### Computed change in volume per atom and distance to the site's neighbours for point defects in crystals that contain tungsten

For 12 point defects in crystals that contain tungsten, the table gives the change in volume per atom and distance to the site's neighbours as PBE+D3(BJ) calculations in VASP yield them.

```
crystal,crystal structure,defect,change in volume (%),mean distance to neighbours (Å)
WS2,P6_3/mmc,25% Ga,1.724,2.3975
WMoS4,P-3m1,12.5% Cl,0.947,2.5787
WMoSe4,P-3m1,25% Nb,0.677,2.5728
WSe2,P6_3/mmc,"Ga-doped, −4.5% biaxial strain in the (0001) plane, cell of 24 atoms",2.897,2.6263
TaWSe3S,Pm,16.7% As,-0.951,2.6700
NbWSeS3,P3m1,8.33% Br,-0.005,2.5970
W4Te3Se5,P3m1,6.67% I,1.081,2.7866
W2TeSe3,P3m1,16.7% As,-1.067,2.5573
WTeSe,P3m1,25% Bi,0.222,2.9574
WMoTe2S2,Pm,25% Sb,1.351,2.7341
WMoSe2S2,P3m1,25% Cl,-0.794,2.5807
WSeS,P-6m2,"Sb-doped, cell of 24 atoms",1.809,2.7318
```

At the top of the range in change in volume per atom stands Ga-doped WSe2 with 2.897 %. At the bottom stands W2TeSe3 with 16.7% As with −1.067 %. Across the table, the distance to the site's neighbours and the change in volume per atom appear unrelated. With almost equal distance to the site's neighbours (2.5787 Å for WMoS4 with 12.5% Cl, 2.5573 Å for W2TeSe3 with 16.7% As), the two crystals still reach quite different values of change in volume per atom, 0.947 % and −1.067 %.